Calculated density of states near the Fermi level and outward shift of the neighbours across point defects in crystals that contain barium

The table below collects the calculated density of states near the Fermi level and outward shift of the neighbours of 7 point defects in crystals that contain barium, obtained with PBEsol in VASP.

| crystal | crystal structure | defect | DOS within 0.4 eV of the Fermi level (states/eV per atom) | mean outward shift of neighbours (Å) |
|---|---|---|---|---|
| Ba6NaLiN2 | P-6m2 | N vacancy, cell of 29 atoms | 0.935 | 0.2 |
| BaMoO3 | cubic perovskite | Mo vacancy, cell of 39 atoms | 0.350 | 0.1 |
| Ba2TiNbO6 | P4/mmm | O vacancy (next to 1 Nb and 1 Ti), cell of 29 atoms | 0.308 | 0.1 |
| BaSrNb2O6 | P4/mmm | O vacancy (site 2 of 2), cell of 29 atoms | 0.311 | 0.0 |
| BaMg4Si3 | P4/mmm | Ba vacancy, cell of 31 atoms | 0.232 | 0.0 |
| BaPd2 | cubic Laves | Ba vacancy, cell of 23 atoms | 0.327 | -0.1 |
| BaFe2As2 | I4/mmm | Fe vacancy, cell of 24 atoms | 0.796 | -0.1 |

Of the crystals listed, the N vacancy in Ba6NaLiN2 has the highest density of states near the Fermi level, 0.935 states/eV per atom, and the Ba vacancy in BaMg4Si3 the lowest, 0.232 states/eV per atom. Here the outward shift of the neighbours and the density of states near the Fermi level appear to vary independently of each other. Averaged over the 3 crystals that contain oxygen, the density of states near the Fermi level comes to 0.323 states/eV per atom, while the others average 0.573 states/eV per atom.